# Results for crystals of three elements: density and volume per atom

For 17 crystals of three elements, we calculated the density and volume per atom with PBE+D3(BJ), using the unnamed plane-wave code. The results are collected in the table below. The mean atomic mass listed alongside is simply derived from each formula.

```
crystal           structure  density (g/cm³)  mean atomic mass (u)  volume per atom (Å³)
Hg3Se2S                  P2             9.69                   132                  22.6
Ta4S4Br               P-3m1             9.29                   104                  18.5
WSO                     R3m             9.06                    77                  14.2
Hf5Se8S2                 Cm             7.38                   106                  23.8
TaCuF3     cubic perovskite             6.86                    60                  14.6
BaTiO3                 P4mm             5.99                    47                  12.9
AgInTe2               I-42d             5.93                   119                  33.5
SrTiO3     cubic perovskite             5.10                    37                  11.9
ZrSiS            PbFCl type             5.07                    50                  16.5
LiNbO3                  R3c             4.65                    30                  10.6
Cs2Ga2Se5              C2/c             4.48                    89                  32.9
LiNbO3                  R-3             4.44                    30                  11.1
WBr2Cl2                Cmmm             4.07                    83                  33.8
MgH2O2                P-3m1             2.43                    12                   8.0
PCS4                 P6/mmm             2.30                    29                  20.6
CaC4O4             I4_1/amd             2.05                    17                  13.7
HCO2                   Pbca             1.91                    11                   9.8
```

The volume per atom and the mean atomic mass largely go together in this set: a larger volume per atom usually comes with a higher mean atomic mass. Compare WBr2Cl2 and Hg3Se2S. WBr2Cl2 has the larger volume per atom, 33.8 Å³ against 22.6 Å³, yet the mean atomic mass of WBr2Cl2, at 83 u, is lower than the 132 u of Hg3Se2S. Averaged over the 8 crystals that contain oxygen, the volume per atom is 11.5 Å³. For the remaining crystals it is 24.1 Å³. Of all the entries, WBr2Cl2 reaches the largest volume per atom (33.8 Å³), while MgH2O2 has the smallest volume per atom (8.0 Å³).